### Density, density of states near the Fermi level and volume per atom across crystals that contain gallium

This table brings together 6 crystals that contain gallium and reports their density, density of states near the Fermi level and volume per atom, which we compute with PBEsol in VASP. The mean atomic mass does not come from the calculations but follows directly from the formula.

| crystal | density (g/cm³) | DOS within 0.2 eV of the Fermi level (states/eV per atom) | mean atomic mass (u) | volume per atom (Å³) |
|---|---|---|---|---|
| AlGa3InAs4N (Cm) | 5.359 | 0.045 | 66.47 | 20.6 |
| Ga3In2As4N (R3m) | 5.634 | 0.092 | 75.25 | 22.2 |
| Ga2BSb3 (P3m1) | 5.735 | 0.047 | 85.92 | 24.9 |
| ScGaTe2H2 (Pmm2) | 5.848 | 0.208 | 61.98 | 17.6 |
| GaAgSeO (Pm) | 6.186 | 0.186 | 68.14 | 18.3 |
| TaGa (P4/mmm) | 12.939 | 0.424 | 125.34 | 16.1 |

At the top of the range in density stands TaGa with 12.939 g/cm³. At the bottom stands AlGa3InAs4N with 5.359 g/cm³. Crystals with a higher density tend to have a higher density of states near the Fermi level as well. Compare Ga2BSb3 with Ga3In2As4N: the density of Ga2BSb3, 5.735 g/cm³, exceeds that of Ga3In2As4N, 5.634 g/cm³, yet the density of states near the Fermi level of Ga2BSb3, 0.047 states/eV per atom, is lower than the 0.092 states/eV per atom of Ga3In2As4N. For Ga2BSb3 the density is 5.735 g/cm³ and for ScGaTe2H2 it is 5.848 g/cm³, almost the same, but the density of states near the Fermi level reaches 0.047 states/eV per atom and 0.208 states/eV per atom respectively.